# Survey of volume per atom, bulk modulus and Young's modulus across crystals of space group C2/m

Listed below are 8 crystals of space group C2/m together with their volume per atom, bulk modulus and Young's modulus, each obtained from a SevenNet-0 calculation in SevenNet.

```
crystal    volume per atom (Å³)  bulk modulus (GPa)  Young's modulus (GPa)
AlGaTe3                  30.016                34.6                   29.8
Li3Al2Bi2                23.455                15.9                   14.7
Fe2Sb2O7                 14.590                60.8                   60.9
MgHfO3                   13.238               102.1                   95.6
LuGaO3                   13.171               132.5                  143.7
Zr6CN5                   12.446               242.2                  284.8
AlInCu2O4                12.265               139.9                  126.5
Na2MgGeO4                10.681               107.9                  168.3
```

The highest Young's modulus in the table belongs to Zr6CN5 (284.8 GPa). The lowest Young's modulus belongs to Li3Al2Bi2 (14.7 GPa). As a rule, though not without exceptions, the crystals with a higher Young's modulus are also those with a higher bulk modulus. An exception is Na2MgGeO4 compared with AlInCu2O4: although the Young's modulus of Na2MgGeO4 is higher (168.3 GPa against 126.5 GPa), its bulk modulus is lower (107.9 GPa against 139.9 GPa). Averaged over the 3 crystals that contain aluminium, the Young's modulus is 57.0 GPa. For the remaining crystals the average is 150.7 GPa.